# Calculated density and volume per atom of crystals that contain antimony

Calculations with PET-OMat-S in UPET gave the density and volume per atom of 10 crystals that contain antimony, which are listed in the table. Mean atomic masses were taken from the chemical formulas, not from the calculations.

| crystal | structure | mean atomic mass (u) | density (g/cm³) | volume per atom (Å³) |
|---|---|---|---|---|
| KSbP2O8 | R-3 | 29 | 3.26 | 14.90 |
| Al2InSbP2 | I-4m2 | 59 | 3.82 | 25.56 |
| Ga3Sb2P | I-4m2 | 81 | 5.00 | 26.76 |
| CeZnSbO | P4/nmm | 86 | 6.92 | 20.59 |
| AlGa5Sb6 | P3m1 | 92 | 5.09 | 30.08 |
| AlGa8InSb10 | Pm | 96 | 5.19 | 30.67 |
| MgSnSb2 | Ima2 | 97 | 5.81 | 27.62 |
| Cs4Sb3As2P | Cm | 108 | 3.87 | 46.30 |
| In6Sb5P | P-4m2 | 111 | 5.30 | 34.71 |
| CdSnSb2 | Pmn2_1 | 119 | 5.39 | 36.54 |

Cs4Sb3As2P had the largest volume per atom, at 46.30 Å³, and KSbP2O8 the smallest, at 14.90 Å³. The volume per atom mostly rose with the mean atomic mass across the table. An exception appeared between CeZnSbO and Al2InSbP2. The mean atomic mass was 86 u for CeZnSbO and 59 u for Al2InSbP2, but the volume per atom was 20.59 Å³ and 25.56 Å³, so the volume per atom of CeZnSbO was smaller.

The calculations gave no information on whether each crystal can actually be made. Some of them exist only on paper.